Volume per atom and density of crystals that contain nitrogen

For 14 crystals that contain nitrogen, the volume per atom and density were calculated with PBE. The calculations were done in VASP. The table shows the results. The mean atomic mass depends only on the chemical formula. It is therefore not a calculated property.

| crystal | structure | mean atomic mass (u) | volume per atom (Å³) | density (g/cm³) |
|---|---|---|---|---|
| Ge6N | F-43m | 64.3 | 26.00 | 4.10 |
| ZrAl2N3 | P6_3mc | 31.2 | 12.32 | 4.21 |
| ScGa3N2 | P3m1 | 47.0 | 15.60 | 5.00 |
| Si4N | Immm | 25.3 | 17.32 | 2.42 |
| MgPt3N | Pm-3m | 124.7 | 14.80 | 13.99 |
| Mg5SnN2 | P4/mmm | 33.5 | 17.90 | 3.11 |
| BeN | R3m | 11.5 | 7.57 | 2.52 |
| AlGaC4N4 | Cmmm | 20.1 | 13.69 | 2.44 |
| AlGa2N2 | P4/mmm | 38.9 | 16.60 | 3.89 |
| Mg2Ge2N | P4mm | 41.6 | 22.02 | 3.13 |
| Li3ZrN | P1 | 25.2 | 14.46 | 2.90 |
| Ca3Sn2N | P6/mmm | 61.9 | 33.61 | 3.06 |
| Ba4N | Pm-3m | 112.7 | 42.31 | 4.42 |
| MnFe2N2 | P-3m1 | 38.9 | 8.83 | 7.32 |

When the mean atomic mass is higher, the density is usually higher too. The trend does not hold for Ca3Sn2N and ZrAl2N3. Ca3Sn2N has a mean atomic mass of 61.9 u, while ZrAl2N3 has 31.2 u. However, Ca3Sn2N has a density of 3.06 g/cm³, which is lower than the 4.21 g/cm³ of ZrAl2N3. Why is Ca3Sn2N less dense than ZrAl2N3, even with its heavier atoms? The answer lies in the volume per atom. In Ca3Sn2N it is 33.61 Å³. In ZrAl2N3 it is 12.32 Å³. The larger volume outweighs the extra mass.